### Table of Poisson's ratio, elastic constant C33 and elastic constant C11 for crystals that contain carbon

Here are 12 crystals that contain carbon with their Poisson's ratio, elastic constant C33 and elastic constant C11, calculated with PBEsol using Quantum ESPRESSO.

```
crystal            Poisson's ratio  C33 (GPa)  C11 (GPa)
MgB2C2 (P-3m1)                0.19      330.0     666.05
Ti2MoCN2 (I4/mmm)             0.25      628.0     583.19
Ti2NbCN2 (I4mm)               0.23      612.8     572.89
NbC (NiAs type)               0.30      565.8     564.42
TaC (WC type)                 0.30      787.3     537.43
NbC (WC type)                 0.34      720.3     478.00
TiSi2C3 (I-4m2)               0.32      327.0     407.05
CO2 (P4_32_12)                0.11      217.2     346.20
NbSiC2 (P-4m2)                0.39      318.8     345.48
HfSiC2 (P-4m2)                0.40      278.8     323.04
ZrGeC2 (R3m)                  0.37      314.9     261.48
MgCdC2O6 (R-3)                0.30      119.0     221.68
```

In terms of elastic constant C11, the range runs from 221.68 GPa for MgCdC2O6 up to 666.05 GPa for MgB2C2. Where the elastic constant C33 is higher, the elastic constant C11 tends to be higher too. TaC doesn't follow this. Its elastic constant C33 is higher than that of MgB2C2 (787.3 GPa against 330.0 GPa), yet its elastic constant C11, 537.43 GPa, is lower than the 666.05 GPa of MgB2C2. Comparing NbC (WC type) with Ti2NbCN2 also breaks the pattern. With 720.3 GPa, NbC (WC type) has the higher elastic constant C33 of the two (against 612.8 GPa for Ti2NbCN2), while its elastic constant C11 of 478.00 GPa is lower than the 572.89 GPa of Ti2NbCN2. With 330.0 GPa for MgB2C2 and 327.0 GPa for TiSi2C3, the elastic constant C33 is close, but the elastic constant C11 comes out at 666.05 GPa and 407.05 GPa respectively.